## Results for crystals of space group R3: calculated band gaps

Calculations with r2SCAN in Quantum ESPRESSO 7.5 provided the band gaps of 12 crystals of space group R3, which are presented in the following table. Prior to these calculations, all structures were relaxed with PBE. Unlike the other columns, the mean atomic mass is not a result of the calculations but is obtained from the formula of each crystal.

\begin{tabular}{lrr}
\hline
crystal & band gap (eV) & mean atomic mass (u) \\
\hline
Co3RuSi4 & 0.00 & 48.78 \\
Co3NiSi4 & 0.00 & 43.48 \\
Zr6CN3 & 0.00 & 60.14 \\
TaNbCu2O6 & 0.62 & 49.69 \\
TiAg2WO6 & 1.94 & 54.34 \\
TaNbH2O6 & 2.74 & 37.19 \\
LiNb2AgO6 & 2.87 & 39.66 \\
Li2NbVO6 & 2.95 & 25.37 \\
LiNbWO6 & 2.96 & 42.19 \\
Li2TiWO6 & 3.10 & 34.16 \\
NaLiNb2O6 & 3.66 & 31.17 \\
Li2TaNbO6 & 3.83 & 38.37 \\
\hline
\end{tabular}

The data suggest an inverse tendency: where the mean atomic mass is higher, the band gap is usually smaller. One departure from the trend concerns Li2TaNbO6 and Li2NbVO6. With 38.37 u against 25.37 u, Li2TaNbO6 has the higher mean atomic mass, but its band gap (3.83 eV) is larger than that of Li2NbVO6 (2.95 eV). The mean band gap is 2.74 eV for the 9 entries that contain oxygen and 0.00 eV for all other entries.